For 9 crystals that contain indium, the formation energy and Poisson's ratio were calculated with PBE, using VASP 6.6.1, and are collected in the table that follows.

```
crystal                formation energy (eV/atom)  Poisson's ratio
In2AsN (P-4m2)                             0.1272           0.3458
AlInCu (half-Heusler)                     -0.0267           0.3012
InAlN2 (P3m1)                             -0.5336           0.2934
Sc3InN4 (P4/mmm)                          -1.3258           0.2192
AlGaInP3 (Cm)                             -0.4075           0.2567
Ga3InSb4 (P-43m)                          -0.1405           0.2599
Sc3InN (Pm-3m)                            -1.1245           0.1931
YScInN3 (P3m1)                            -1.0765           0.2622
AlGaIn2N4 (P-42m)                         -0.3567           0.2843
```

On the whole, crystals with a higher Poisson's ratio also have a higher formation energy. One exception is InAlN2. Its Poisson's ratio of 0.2934 exceeds the 0.2599 of Ga3InSb4, while its formation energy, at -0.5336 eV/atom, is lower than that of Ga3InSb4, at -0.1405 eV/atom. The tendency also fails for YScInN3 compared with AlGaInP3. The Poisson's ratio of YScInN3 is higher, 0.2622 as opposed to 0.2567, yet YScInN3 has the lower formation energy, -1.0765 eV/atom as against -0.4075 eV/atom.